# Table of volume per atom and bulk modulus for crystals that contain tungsten

This table holds the volume per atom and bulk modulus that I calculated for 11 crystals that contain tungsten. The calculations were done with LDA in the unnamed code.

```
crystal   structure  volume per atom (Å³)  bulk modulus (GPa)
Ca2WMoO8        I-4                  12.2                  95
Zn6WO8        Fm-3m                  10.4                 136
WMo2Sn6        C222                  18.7                 149
WSi2         I4/mmm                  13.1                 239
WMo            Cmme                  15.2                 313
WMo       CsCl type                  15.2                 313
WN         wurtzite                  11.4                 335
HfWN2         P-6m2                  10.6                 339
WMo2C3        P-6m2                  10.0                 399
WN          WC type                   9.9                 425
WN        NiAs type                   9.8                 432
```

Of all the crystals, WMo2Sn6 has the largest volume per atom, at 18.7 Å³, and WN (NiAs type) has the smallest, at 9.8 Å³. On the whole, a higher bulk modulus goes with a smaller volume per atom in this table.

This does not hold for WMo (Cmme) and Zn6WO8. Although WMo (Cmme) has the higher bulk modulus (313 GPa against 136 GPa), its volume per atom of 15.2 Å³ is larger than that of Zn6WO8, 10.4 Å³. I separated the 5 crystals that contain molybdenum from the rest. Their mean volume per atom is 14.3 Å³, that of the rest 10.9 Å³.